Elastic constant C44 and lattice parameter a across crystals of the CsCl type that contain copper

For 10 crystals of the CsCl type that contain copper I calculated the elastic constant C44 and lattice parameter a with PET-OMat-S, using UPET 0.3.1, and collected the results below. Mean atomic mass comes from the formula alone, not from the calculations.

```
crystal	C44 (GPa)	mean atomic mass (u)	a (Å)
NiCu	128	61	2.8222
HfCu	46	121	3.2336
CuPd	92	85	3.0087
CoCu	138	61	2.8299
ZrCu	44	77	3.2647
TiCu	65	56	3.0759
NbCu	61	78	3.1311
AlCu	56	45	2.9760
TaCu	72	122	3.1145
CuRu	163	82	2.9512
```

On the whole, elastic constant C44 goes down as lattice parameter a goes up: where the lattice parameter a is larger, the elastic constant C44 tends to be lower. This does not hold for TaCu and AlCu, though: the lattice parameter a of TaCu is larger (3.1145 Å compared with 2.9760 Å), yet its elastic constant C44 is higher than that of AlCu (72 GPa compared with 56 GPa). Of all the crystals here, ZrCu has the lowest elastic constant C44, 44 GPa, and CuRu the highest, 163 GPa. TiCu 65 GPa, ZrCu 44 GPa, HfCu 46 GPa: a step down the group each time, but no steady rise or fall in the elastic constant C44.